## Crystals of space group I4/mmm that contain oxygen and their band gaps

Using FLEUR at the WC level, we obtain the band gaps for 10 crystals of space group I4/mmm that contain oxygen. The table below summarizes them. A relaxation with r2SCAN precedes these calculations and fixes the crystal structures. The mean atomic mass does not come from the calculations. It follows directly from the formula.

```
crystal   mean atomic mass (u)  band gap (eV)
Zr2HfO6                   50.8           3.33
Sr3Zr2O7                  46.4           3.19
CaO2                      24.0           2.92
BaO2                      56.4           2.13
Ag4WO4                    75.5           0.91
Bi2SeO2                  105.8           0.37
Cd4Bi2O                  126.2           0.00
As2SeO2                   52.2           0.00
Ba2IrO4                   75.8           0.00
Mg4Bi2O                   75.9           0.00
```

The mean band gap is 0.12 eV among the 3 crystals that contain bismuth and 1.78 eV among the others. The table shows a general tendency for the mean atomic mass to drop as the band gap grows. One exception concerns Bi2SeO2 and As2SeO2: Bi2SeO2 has the larger band gap, 0.37 eV compared with 0.00 eV, but its mean atomic mass, 105.8 u, is higher than the 52.2 u of As2SeO2.